Table of lattice parameter c and mean nearest-neighbour distance for crystals of space group Ccce

The lattice parameter c and mean nearest-neighbour distance below were calculated for 7 crystals of space group Ccce with SevenNet-l3i5, using SevenNet. Mean atomic masses come from the formulas, not from the calculations.

```
crystal,c (Å),mean nearest-neighbour distance (Å),mean atomic mass (u)
Sr3Ir2O7,5.57,2.1400,63.27
PdSn4,6.46,2.8174,116.25
PtSn4,6.44,2.8270,133.98
In4Ni,6.19,2.6892,103.59
AuPb4,6.80,3.0056,205.15
PtSi4,5.54,2.4208,61.48
AuSn4,6.60,2.9207,134.36
```

In most cases, a crystal with a larger lattice parameter c also has a higher mean atomic mass. One exception is PdSn4 compared with PtSn4: a larger lattice parameter c (6.46 Å against 6.44 Å), but a lower mean atomic mass (116.25 u against 133.98 u).

AuPb4 tops the table in lattice parameter c with 6.80 Å, while PtSi4 is at the bottom with 5.54 Å. The 3 crystals that contain tin have a mean lattice parameter c of 6.50 Å, the others one of 6.03 Å.